Calculated substitution energy and maximum gap near the Fermi level of point defects in crystals that contain carbon

This table holds calculated values for 6 point defects in crystals that contain carbon. It gives their substitution energy and maximum gap near the Fermi level. r2SCAN in GPAW was used.

| crystal | crystal structure | defect | substitution energy (eV) | max. gap near the Fermi level (eV) |
|---|---|---|---|---|
| Y3C2I | P-3m1 | P-doped, cell of 24 atoms | -2.09 | 0.47 |
| SiC | zinc blende | N-doped, cell of 54 atoms | -0.34 | 1.71 |
| GeC | P3m1 | N-doped, cell of 30 atoms | 0.72 | 2.04 |
| C | Ia-3 | B-doped, cell of 32 atoms | 1.48 | 2.34 |
| SiGe5C6 | P31m | B-doped, cell of 36 atoms | 1.13 | 2.50 |
| Si5SnC6 | P31m | Al-doped, cell of 36 atoms | 1.32 | 2.81 |

Crystals with a higher substitution energy mostly have a larger maximum gap near the Fermi level. One exception is B-doped C. It has a higher substitution energy than B-doped SiGe5C6 (1.48 eV against 1.13 eV), but a smaller maximum gap near the Fermi level (2.34 eV against 2.50 eV).

The defects are neutral. Their energies are for atoms exchanged with the pure elements.